## Calculated band gaps of crystals of space group Pm

The calculations used B3LYP as implemented in VASP 6.6.1. They were carried out for 8 crystals of space group Pm. The table gives the resulting band gaps. The crystal structures had been relaxed with PBEsol before these calculations. Mean atomic masses come from the formulas alone. No calculation was needed for them.

| crystal | band gap (eV) | mean atomic mass (u) |
|---|---|---|
| ZrHf2TiO8 | 4.895 | 52.0 |
| La2LuYO6 | 5.564 | 63.8 |
| Al2In2SbAsP2 | 1.438 | 67.8 |
| Al4SbAsP2 | 1.818 | 45.8 |
| AlGaIn4N6 | 1.632 | 53.3 |
| Mg2Hg2Te3Se | 1.131 | 113.9 |
| Al3GaInSb5 | 1.430 | 87.4 |
| MgGeO2 | 3.490 | 32.2 |

Crystals with a larger band gap mostly have a lower mean atomic mass. Compare La2LuYO6 with Al4SbAsP2. La2LuYO6 has the larger band gap of the two, 5.564 eV against 1.818 eV. Its mean atomic mass is still higher, 63.8 u against 45.8 u. This pair is an exception.